Calculated volume per atom and density of elemental crystals

For 8 elemental crystals, volume per atom and density were calculated with PBE+D3(BJ), using VASP.

| crystal | volume per atom (Å³) | density (g/cm³) |
|---|---|---|
| Tm (bcc) | 31.93 | 8.785 |
| Br (P4/mmm) | 29.99 | 4.424 |
| In (hcp) | 26.28 | 7.255 |
| Sn (bcc) | 26.26 | 7.507 |
| Ga (Cmcm) | 20.19 | 5.734 |
| Si (Pm-3m) | 15.62 | 2.986 |
| Si (fcc) | 13.64 | 3.419 |
| C (P-1) | 9.12 | 2.186 |

The volume per atom is largest for Tm, at 31.93 Å³, and smallest for C, at 9.12 Å³. Where the volume per atom is larger, the density is usually higher too.

Compare Br and Sn: the volume per atom is larger for Br (29.99 Å³, against 26.26 Å³), but the density is lower (4.424 g/cm³, against 7.507 g/cm³). Density equals the mean atomic mass divided by the volume per atom. With mass in u and volume in Å³, multiplying by 1.6605 gives g/cm³.